**Table of formation energy and density of states near the Fermi level for crystals that contain cadmium**

For 9 crystals that contain cadmium we calculated the formation energy and density of states near the Fermi level with PBE in GPAW 26.7.0, and the results are gathered in the table below. The mean atomic mass is included for reference and is fixed by the formula, not by any calculation.

```
crystal	formation energy (eV/atom)	DOS within 0.2 eV of the Fermi level (states/eV per atom)	mean atomic mass (u)
Cd3BiAs (Cmme)	0.09	0.347	124.23
CdSnTeSe (P3m1)	-0.36	0.060	109.42
Cd3SbAs (Cmme)	0.08	0.290	106.78
ZnCd2 (I4/mmm)	0.07	0.356	96.73
Li2Cd4AgAu (R3m)	-0.23	0.291	96.05
Cd2AsBr (R-3m)	-0.32	0.218	94.91
CdSnS2 (P4/mmm)	-0.44	0.172	73.81
MgCdW2O6 (R3)	-1.71	0.558	60.04
ZnCdCu2O4 (P4/mmm)	-0.66	0.516	46.11
```

There is a general tendency for the formation energy to be higher in crystals whose mean atomic mass is higher, with some exceptions. The tendency does not hold for CdSnTeSe and ZnCd2. Although the mean atomic mass of CdSnTeSe is higher (109.42 u against 96.73 u), its formation energy is lower than that of ZnCd2 (−0.36 eV/atom against 0.07 eV/atom). Cd3BiAs shows the highest formation energy in this set, 0.09 eV/atom, and MgCdW2O6 the lowest, −1.71 eV/atom.

Calculations of this kind do not tell us whether all of these crystals can actually be made, and some of them exist only on paper.